Calculated minimum direct gap and volume per atom of crystals of three elements

The table below lists 17 crystals of three elements with their minimum direct gap and volume per atom. All values were calculated with r2SCAN+D3(BJ) in VASP.

| crystal | minimum direct gap (eV) | volume per atom (Å³) |
|---|---|---|
| LaIO (P4/nmm) | 3.78 | 26.3 |
| Hf3SeS5 (R3) | 1.79 | 22.7 |
| Pt3SnS8 (C2/m) | 1.49 | 19.9 |
| ZrTeSe (P6_3mc) | 0.86 | 28.5 |
| NbBiC2 (P6_3mc) | 1.38 | 19.1 |
| P2Te2Se (R-3m) | 0.54 | 24.1 |
| Sb4Te3Se3 (Pm) | 0.47 | 29.9 |
| Al3InSb4 (P-43m) | 1.20 | 30.4 |
| TeH2O4 (P2_12_12_1) | 2.35 | 11.0 |
| W4Se5O3 (Cm) | 1.15 | 17.4 |
| H2SeO4 (P2_12_12_1) | 4.29 | 10.8 |
| In3As2P (Imm2) | 0.45 | 27.2 |
| Al2GaAs3 (P3m1) | 1.68 | 22.5 |
| In5BiTe9 (Cm) | 0.66 | 32.5 |
| In6Se5S (Cm) | 0.90 | 29.0 |
| TeH2O3 (P1) | 4.22 | 10.7 |
| Ga5InS6 (Cm) | 1.99 | 22.2 |

The largest volume per atom in the table belongs to In5BiTe9 (32.5 Å³). The smallest volume per atom belongs to TeH2O3 (10.7 Å³). Crystals with a larger volume per atom tend to have a smaller minimum direct gap, though not in every case. Not every pair follows this. For LaIO the volume per atom is 26.3 Å³ and the minimum direct gap is 3.78 eV. For W4Se5O3 they are 17.4 Å³ and 1.15 eV. So the larger volume per atom here comes with the larger minimum direct gap. A further counterexample: Al3InSb4 has a larger volume per atom than P2Te2Se (30.4 Å³ and 24.1 Å³), yet the minimum direct gap of Al3InSb4 is larger, at 1.20 eV against 0.54 eV for P2Te2Se. TeH2O4 and H2SeO4 have nearly the same volume per atom (11.0 Å³ and 10.8 Å³), but their minimum direct gap differs clearly: 2.35 eV against 4.29 eV.